The following table covers 8 crystals that contain molybdenum. Their elastic constant C44 and mean nearest-neighbour distance are not measured values but results of PBEsol calculations that I carried out with the unnamed plane-wave code.

| crystal | structure | C44 (GPa) | mean nearest-neighbour distance (Å) |
|---|---|---|---|
| MoO3 | ReO3 type | 64 | 1.89 |
| WMo7N8 | P3m1 | 291 | 2.13 |
| RuMoSiC | P3m1 | 129 | 2.22 |
| Mo2AsN | P-6m2 | 149 | 2.28 |
| TaMoCS | P3m1 | 213 | 2.29 |
| CoMo2 | I4/mcm | 135 | 2.46 |
| TaIrWMo | F-43m | 129 | 2.73 |
| Ta5W4Mo | P4/mmm | 75 | 2.77 |

No clear trend links the mean nearest-neighbour distances in the table to the elastic constants C44. Among these crystals, the elastic constant C44 reaches its maximum of 291 GPa for WMo7N8 and its minimum of 64 GPa for MoO3.